Here we collect 13 crystals that contain sodium. For each, the Young's modulus, Poisson's ratio and mean nearest-neighbour distance were calculated with MACE-MPA-0+D3(BJ), using MACE 0.3.16.

```
crystal	structure	Young's modulus (GPa)	Poisson's ratio	mean nearest-neighbour distance (Å)
NaAg3C2O6	P-3m1	20.86	0.44	1.7061
Rb2KNaS6	Cm	22.43	0.32	2.5071
Na2ScH4ClO4	P4/nmm	22.51	0.37	1.4145
RbNaS3	Cmc2_1	23.93	0.31	2.4901
Na3PS4	I-43m	25.14	0.36	2.3460
NaSrIn3P4	P-43m	29.99	0.41	2.6391
NaAgCl2	P4/mmm	33.30	0.35	2.7691
NaAgO	P4/mmm	81.00	0.22	2.1753
BaNa2MgPNO8	P3	100.93	0.27	1.7288
NaBiO3	R3c	119.19	0.30	2.1436
KNaNbBiO6	F-43m	194.31	0.27	2.1898
NaLiTa2O6	R3	195.73	0.24	1.9883
Na2TaNbO6	Fm-3m	256.94	0.27	2.1488
```

The highest Poisson's ratio in the table belongs to NaAg3C2O6 (0.44). The lowest Poisson's ratio belongs to NaAgO (0.22). There is a general tendency for the Poisson's ratio to be lower in crystals whose Young's modulus is higher. Not every pair follows this. Although NaSrIn3P4 has a higher Young's modulus than Rb2KNaS6 (29.99 GPa against 22.43 GPa), its Poisson's ratio is higher (0.41 against 0.32). We see the same kind of departure when comparing KNaNbBiO6 with NaAgO. Here KNaNbBiO6 has the higher Young's modulus, 194.31 GPa as opposed to 81.00 GPa, and yet its Poisson's ratio (0.27) is higher than that of NaAgO (0.22).